# A table of mean nearest-neighbour distance, density of states near the Fermi level, work function and maximum atomic spin moment for single layers

We begin with a table of 14 single layers and their mean nearest-neighbour distance, density of states near the Fermi level, work function and maximum atomic spin moment. The values come from calculations with LDA, carried out in SIESTA.

| crystal | mean nearest-neighbour distance (Å) | DOS within 0.2 eV of the Fermi level (states/eV per atom) | work function (eV) | max. spin moment of an atom (μB) |
|---|---|---|---|---|
| HfVS4 | 2.39 | 0.576 | 5.88 | 0.64 |
| TiVTe4 | 2.70 | 0.646 | 5.01 | 1.12 |
| NiSe | 2.35 | 1.393 | 5.20 | 0.47 |
| NbCrSe4 | 2.50 | 0.467 | 5.32 | 2.47 |
| Zn3FeBr8 | 2.56 | 0.611 | 5.07 | 3.39 |
| HfVTe4 | 2.74 | 0.566 | 5.07 | 1.50 |
| MnS | 2.21 | 0.825 | 4.93 | 1.06 |
| VSnS4 | 2.39 | 0.521 | 5.94 | 0.20 |
| HfVSe4 | 2.54 | 0.504 | 5.65 | 1.21 |
| FeI2 | 2.76 | 1.157 | 4.97 | 3.34 |
| CuBr2 | 2.52 | 1.415 | 6.34 | 0.26 |
| Hf2VS6 | 2.42 | 0.467 | 5.99 | 0.89 |
| FeBi2Se4 | 2.74 | 0.721 | 5.13 | 3.35 |
| NbCrTe4 | 2.69 | 0.507 | 4.80 | 2.62 |

Crystals with a larger maximum atomic spin moment tend to have a larger mean nearest-neighbour distance as well. We should not read too much into this tendency. For MnS the maximum atomic spin moment is 1.06 μB and for CuBr2 it is 0.26 μB, so MnS has the larger maximum atomic spin moment. Its mean nearest-neighbour distance, however, is smaller, at 2.21 Å against 2.52 Å.